# Crystals that contain boron and their minimum direct gaps

We look at the minimum direct gaps of 7 crystals that contain boron. The numbers are calculated, not measured. The method is HSEsol, and the program is the unnamed code. The atomic positions and cells had already been relaxed with rVV10. The mean atomic mass is not a calculated result. It follows directly from the formula.

```
crystal	mean atomic mass (u)	minimum direct gap (eV)
InB2N3 (C2/m)	30	1.149
AlB2As3 (Amm2)	46	1.285
AlB2P3 (Amm2)	24	1.468
AlBN2 (Cm)	16	2.232
AlB2N3 (Amm2)	15	3.752
AlB5N6 (P-6m2)	14	4.648
BN (P6_3/mmc)	12	4.810
```

- Look at the minimum direct gap and the mean atomic mass side by side. Where the minimum direct gap is larger, the mean atomic mass is mostly lower.
- An exception appears with AlB2As3 and InB2N3. Of the two, AlB2As3 has the larger minimum direct gap: 1.285 eV versus 1.149 eV. Its mean atomic mass, however, is higher: 46 u versus 30 u.
- The range of the minimum direct gap runs from 1.149 eV for InB2N3 to 4.810 eV for BN.
- Down one group, in the series AlB2N3 3.752 eV, AlB2P3 1.468 eV, AlB2As3 1.285 eV, the minimum direct gap decreases steadily.